## Table of formation energy and band gap for crystals of space group Immm that contain oxygen

For 10 crystals of space group Immm that contain oxygen, the table gives the formation energy and band gap as calculated with PBEsol in Quantum ESPRESSO. The column of mean atomic mass follows from the chemical formula and was not calculated.

<table>
<tr><th>crystal</th><th>mean atomic mass (u)</th><th>formation energy (eV/atom)</th><th>band gap (eV)</th></tr>
<tr><td>W2MoSnO8</td><td>59</td><td>-1.845</td><td>0.0</td></tr>
<tr><td>TiIr2WO8</td><td>62</td><td>-1.717</td><td>0.0</td></tr>
<tr><td>Sr3Cu2O5</td><td>47</td><td>-2.022</td><td>0.0</td></tr>
<tr><td>Ti2NbVO8</td><td>31</td><td>-2.857</td><td>0.0</td></tr>
<tr><td>Sc3Ti2N3O4</td><td>28</td><td>-2.315</td><td>0.4</td></tr>
<tr><td>Ca2Mg2CdO5</td><td>32</td><td>-2.494</td><td>2.1</td></tr>
<tr><td>BaSr4O5</td><td>57</td><td>-2.762</td><td>2.4</td></tr>
<tr><td>HfSi2GeO8</td><td>36</td><td>-2.604</td><td>2.5</td></tr>
<tr><td>Hf3TiO8</td><td>59</td><td>-3.474</td><td>2.6</td></tr>
<tr><td>Hf3SnO8</td><td>65</td><td>-3.130</td><td>2.7</td></tr>
</table>

Among the crystals, 3 contain hafnium. Their band gaps average 2.6 eV, those of the others 0.7 eV. On the whole, a larger band gap goes with a lower formation energy. Ca2Mg2CdO5 and Ti2NbVO8 depart from this pattern. The band gap is larger for Ca2Mg2CdO5 (2.1 eV) than for Ti2NbVO8 (0.0 eV), yet the formation energy of Ca2Mg2CdO5, at -2.494 eV/atom, is higher than the -2.857 eV/atom found for Ti2NbVO8.